For 14 crystals of space group I-4m2 that contain germanium I calculated minimum direct gaps with HSE06. The runs were done in VASP, and the results are in the table. Before these calculations, all crystal structures were relaxed with PBEsol. The average atomic mass column is taken from the chemical formula, not computed.

```
crystal     minimum direct gap (eV)  mean atomic mass (u)
SiGeO4                        6.021                  27.5
Si2GeSnO8                     3.482                  31.3
HfSi2GeO8                     3.247                  36.3
HfTiSiGeO8                    2.716                  37.9
ZrGeO4                        5.191                  38.0
Sc2GeS4                       1.661                  41.5
Si2Ge                         1.195                  42.9
ZrHfGe2O8                     6.238                  45.2
SiGe                          1.161                  50.4
Si4GeSn                       0.854                  50.6
HfGeO4                        5.174                  52.5
Si4Ge5Sn                      0.850                  59.4
SiGe5                         1.102                  65.2
Sc2GeTe4                      0.717                  96.1
```

There is an inverse tendency between mean atomic mass and minimum direct gap. Where the mean atomic mass is higher, the minimum direct gap is mostly smaller. ZrHfGe2O8 goes against this: its mean atomic mass is higher than that of HfSi2GeO8 (45.2 u against 36.3 u), yet its minimum direct gap is larger (6.238 eV against 3.247 eV).